## Table of minimum direct gap and ionisation energy for films that contain indium

The table lists the minimum direct gap and ionisation energy of 6 films that contain indium. All values were calculated with RPBE in Quantum ESPRESSO. The crystal structures had been relaxed with PBE before these calculations.

| crystal | crystal structure | film | minimum direct gap (eV) | ionisation energy (eV) |
|---|---|---|---|---|
| YScInN3(010) | – | 7 Å, Y at the surface | 1.437 | 3.733 |
| InAs(110) | zinc blende | 10.9 Å | 0.635 | 4.778 |
| In3SbAsP(100) | Imm2 | 11.1 Å | 0.492 | 4.569 |
| InN(10-10) | wurtzite | 12.4 Å | 0.254 | 4.985 |
| InBP2(11-20) | R3m | 7.4 Å | 0.849 | 4.905 |
| Lu2YSc3In3N9(010) | – | 7 Å, Lu at the surface | 1.427 | 3.888 |

In most pairs of crystals, the one with the higher ionisation energy has the smaller minimum direct gap. InBP2(11-20) and In3SbAsP(100) go against this tendency. InBP2(11-20) has the higher ionisation energy, 4.905 eV against 4.569 eV. Yet its minimum direct gap is larger, 0.849 eV against 0.492 eV. YScInN3(010) has the largest minimum direct gap of the table, 1.437 eV. InN(10-10) has the smallest, 0.254 eV.